Calculated values of band gap and ionisation energy across films that contain chlorine

The table lists the band gap and ionisation energy of 11 films that contain chlorine. We calculate all values with PBEsol in Quantum ESPRESSO.

| crystal | crystal structure | film | band gap (eV) | ionisation energy (eV) |
|---|---|---|---|---|
| Cd2AsCl(11-20) | P3m1 | 8.9 Å | 0.70 | 5.189 |
| CuCl(10-10) | wurtzite | 6.4 Å | 1.35 | 5.083 |
| Na2MnCl4(010) | Pbam | 11.7 Å | 1.91 | 5.307 |
| CaCl2(110) | fluorite | 9.4 Å | 4.57 | 6.312 |
| RbKCl2(11-20) | R-3m | 4.5 Å | 4.63 | 5.983 |
| CsCl(001) | rock salt | 13.8 Å | 4.74 | 5.826 |
| Ca3Mg2Cl10(001) | – | 10 Å, Mg at the surface | 4.95 | 7.493 |
| K4NaCl5(001) | I4/m | 9.2 Å | 4.97 | 6.259 |
| BaCl2(111) | fluorite | 16.7 Å | 5.45 | 7.127 |
| NaClO4(001) | Cmcm | 10.7 Å | 5.58 | 7.589 |
| Ca2ClF3(010) | – | 7 Å, Cl at the surface | 6.01 | 8.029 |

Ca2ClF3(010) has the highest ionisation energy in the table (8.029 eV), and CuCl(10-10) has the lowest ionisation energy (5.083 eV). A larger band gap mostly goes with a higher ionisation energy in this set. The trend does not hold for CsCl(001) and CaCl2(110). Although the band gap of CsCl(001) is larger (4.74 eV against 4.57 eV), its ionisation energy is lower (5.826 eV against 6.312 eV). We split the table into the 3 crystals that contain calcium and the others. Their mean ionisation energy is 7.278 eV and 6.045 eV, respectively.